The maximum atomic spin moment and density of states near the Fermi level of crystals of four elements, as calculated

Here are 18 crystals of four elements with their maximum atomic spin moment and density of states near the Fermi level, calculated with LDA using the unnamed code. The mean atomic mass in the table is not a calculated result. It follows directly from the formula.

| crystal | structure | max. spin moment of an atom (μB) | DOS within 0.2 eV of the Fermi level (states/eV per atom) | mean atomic mass (u) |
|---|---|---|---|---|
| CaEuTi2O6 | I-42m | 6.414 | 0.52 | 38 |
| SrEuCuO4 | I4mm | 6.044 | 1.12 | 52 |
| MnInNiRh | Pmmm | 3.603 | 0.43 | 83 |
| GaFe2BiO6 | R3 | 3.277 | 0.48 | 49 |
| MnAlNiIr | Pmmm | 3.271 | 0.51 | 83 |
| MnCoRhGe | F-43m | 3.264 | 0.38 | 72 |
| MnCoNi3Pt3 | P-4m2 | 2.818 | 1.43 | 109 |
| MnFe3NiPt | P3m1 | 2.325 | 1.21 | 79 |
| CoNiPt2Si2 | R-3m | 1.506 | 0.77 | 94 |
| YFe2CoH6 | Amm2 | 1.379 | 0.64 | 27 |
| Sr2RuPbO6 | P4/mmm | 1.077 | 0.42 | 58 |
| Sr2CaRuO6 | I4/m | 0.867 | 0.51 | 41 |
| CsTiTeSe | Pmm2 | 0.769 | 0.81 | 97 |
| RbTiSeS | Pmm2 | 0.658 | 0.75 | 61 |
| Sr2HfRuO6 | P4/mmm | 0.000 | 0.43 | 55 |
| SrMnNiAs2 | I-4m2 | 0.000 | 0.57 | 70 |
| Re2TeSe2S | P3m1 | 0.000 | 0.79 | 115 |
| Sr2TiMoO6 | I4/m | 0.000 | 0.30 | 42 |

Taking the 3 crystals that contain selenium, the mean maximum atomic spin moment is 0.476 μB, against 2.390 μB for the rest. No clear link shows up between the maximum atomic spin moment and the mean atomic mass in this set.